Listed below are 9 crystals that contain tungsten with their mean nearest-neighbour distance, density of states near the Fermi level and Fermi velocity. All values were computed with PBE using CP2K 2026.2.

```json
[
  {"crystal": "TaW2Mo", "structure": "Pmmm", "mean nearest-neighbour distance (Å)": 2.76, "DOS within 0.2 eV of the Fermi level (states/eV per atom)": 0.398, "mean Fermi velocity (×10⁵ m/s)": 7.515},
  {"crystal": "WC", "structure": "rock salt", "mean nearest-neighbour distance (Å)": 2.18, "DOS within 0.2 eV of the Fermi level (states/eV per atom)": 0.526, "mean Fermi velocity (×10⁵ m/s)": 7.406},
  {"crystal": "WMoN2", "structure": "P-3m1", "mean nearest-neighbour distance (Å)": 2.18, "DOS within 0.2 eV of the Fermi level (states/eV per atom)": 0.446, "mean Fermi velocity (×10⁵ m/s)": 7.250},
  {"crystal": "WGe", "structure": "WC type", "mean nearest-neighbour distance (Å)": 2.59, "DOS within 0.2 eV of the Fermi level (states/eV per atom)": 0.304, "mean Fermi velocity (×10⁵ m/s)": 4.765},
  {"crystal": "CuW2", "structure": "fluorite", "mean nearest-neighbour distance (Å)": 2.52, "DOS within 0.2 eV of the Fermi level (states/eV per atom)": 0.879, "mean Fermi velocity (×10⁵ m/s)": 4.475},
  {"crystal": "AlOs2W", "structure": "Heusler", "mean nearest-neighbour distance (Å)": 2.66, "DOS within 0.2 eV of the Fermi level (states/eV per atom)": 0.681, "mean Fermi velocity (×10⁵ m/s)": 3.444},
  {"crystal": "WP", "structure": "zinc blende", "mean nearest-neighbour distance (Å)": 2.35, "DOS within 0.2 eV of the Fermi level (states/eV per atom)": 1.412, "mean Fermi velocity (×10⁵ m/s)": 3.394},
  {"crystal": "Ru2W", "structure": "I4/mmm", "mean nearest-neighbour distance (Å)": 2.61, "DOS within 0.2 eV of the Fermi level (states/eV per atom)": 1.272, "mean Fermi velocity (×10⁵ m/s)": 2.631},
  {"crystal": "TiWC", "structure": "P3m1", "mean nearest-neighbour distance (Å)": 2.12, "DOS within 0.2 eV of the Fermi level (states/eV per atom)": 0.319, "mean Fermi velocity (×10⁵ m/s)": 2.196}
]
```

The data show no systematic dependence of Fermi velocity on mean nearest-neighbour distance. Of the crystals listed, TaW2Mo has the largest mean nearest-neighbour distance (2.76 Å) and TiWC the smallest (2.12 Å).